Results for point defects in crystals that contain yttrium: change in volume per atom, substitution energy and density of states near the Fermi level

Below are 20 point defects in crystals that contain yttrium with their change in volume per atom, substitution energy and density of states near the Fermi level, each calculated with PBEsol using VASP 6.6.1.

\begin{tabular}{lrrrrr}
\hline
crystal & crystal structure & defect & change in volume (\%) & substitution energy (eV) & DOS within 0.4 eV of the Fermi level (states/eV per atom) \\
\hline
YFe2Si2 & I4/mmm & In-doped, cell of 25 atoms & 3.099 & 2.866 & 0.9 \\
YCo2Ge2 & I4/mmm & Ni-doped, cell of 25 atoms & 0.282 & -0.024 & 0.7 \\
YAlNi & P-62m & Li-doped, cell of 27 atoms & 1.659 & 1.322 & 0.7 \\
YRu3B2 & P6/mmm & Ti-doped, cell of 36 atoms & -0.635 & 0.778 & 0.6 \\
Y3Pd4 & R-3 & Ni-doped, cell of 28 atoms & -0.523 & 1.098 & 0.5 \\
YRu2Si2 & I4/mmm & Zr-doped, cell of 25 atoms & -1.305 & 0.645 & 0.5 \\
YTaW4 & F-43m & Nb-doped, cell of 24 atoms & 0.086 & 0.034 & 0.5 \\
YAl2 & cubic Laves & Sn-doped, cell of 24 atoms & 1.295 & -0.096 & 0.5 \\
YS & rock salt & Cl-doped, cell of 32 atoms & 0.178 & 1.545 & 0.5 \\
YIr2Si2 & P4/nmm & Zr-doped, cell of 30 atoms & -0.814 & 0.660 & 0.5 \\
YRh2Si2 & I4/mmm & Co-doped, cell of 25 atoms & -1.031 & 0.814 & 0.4 \\
YGa5Co & P4/mmm & Fe-doped, cell of 28 atoms & 0.201 & 0.321 & 0.3 \\
YAl3 & P6\_3/mmc & Sn-doped, cell of 24 atoms & 1.418 & 0.002 & 0.3 \\
YAl2Ge2 & P-3m1 & Ga-doped, cell of 30 atoms & 0.062 & 0.069 & 0.3 \\
YC2 & I4/mmm & Ca-doped, cell of 24 atoms & 1.044 & 0.879 & 0.2 \\
YTaBe2Si2 & P-3m1 & Lu-doped, cell of 24 atoms & -0.792 & 0.162 & 0.2 \\
Y2PN & R-3m & Ba-doped, cell of 28 atoms & 3.519 & 3.425 & 0.2 \\
YSb & rock salt & Si-doped, cell of 32 atoms & -1.076 & 1.324 & 0.2 \\
YB2C2 & P4/mbm & La-doped, cell of 40 atoms & 1.853 & 0.387 & 0.2 \\
YB6 & Pm-3m & La-doped, cell of 56 atoms & 0.509 & -1.133 & 0.1 \\
\hline
\end{tabular}

The table reveals no clear link between the density of states near the Fermi level and the substitution energy. Ba-doped Y2PN shows the highest substitution energy in the table, at 3.425 eV, while La-doped YB6 shows the lowest substitution energy, at -1.133 eV. Each defect is neutral, and its energy counts atoms as exchanged with the pure elements.